## The band gap and mean nearest-neighbour distance of some crystals that contain selenium

This table covers 7 crystals that contain selenium. For each one it gives the band gap and mean nearest-neighbour distance. We calculated these with PBEsol+SOC, using the unnamed code.

| crystal | band gap (eV) | mean nearest-neighbour distance (Å) |
|---|---|---|
| Cd2SeS (P4/mmm) | 0.00 | 2.757 |
| CdPbSe2 (P4/mmm) | 0.00 | 2.934 |
| MgTiSe3 (R-3) | 0.16 | 2.557 |
| CdSe (rock salt) | 0.00 | 2.813 |
| MgHfSe3 (R-3) | 1.02 | 2.638 |
| MgSiSe3 (R-3) | 0.70 | 2.494 |
| CuSbSe2 (R-3m) | 0.00 | 2.680 |

The largest mean nearest-neighbour distance belongs to CdPbSe2, with 2.934 Å. The smallest mean nearest-neighbour distance belongs to MgSiSe3, with 2.494 Å. In most cases, a larger mean nearest-neighbour distance goes with a smaller band gap. There may be exceptions. The trend does not hold for MgHfSe3 and MgTiSe3. MgHfSe3 has a mean nearest-neighbour distance of 2.638 Å and MgTiSe3 one of 2.557 Å. Still, the band gap of MgHfSe3 is larger: 1.02 eV against 0.16 eV.